# Density and lattice parameter c of crystals of the WC type from calculation

Using BEEF-vdW in VASP, we calculated the density and lattice parameter c of 7 crystals of the WC type, which the table below summarizes.

| crystal | density (g/cm³) | c (Å) |
|---|---|---|
| TiSe | 6.059 | 3.4089 |
| ZrSe | 6.940 | 3.6615 |
| VSe | 6.845 | 3.2774 |
| CoNi | 8.868 | 4.0746 |
| NbC | 7.478 | 2.8793 |
| MoC | 8.584 | 2.8304 |
| HfSe | 10.911 | 3.6604 |

The highest density in the set belongs to HfSe, at 10.911 g/cm³, while TiSe has the lowest density, at 6.059 g/cm³. In this table, the density and the lattice parameter c vary largely independently of each other.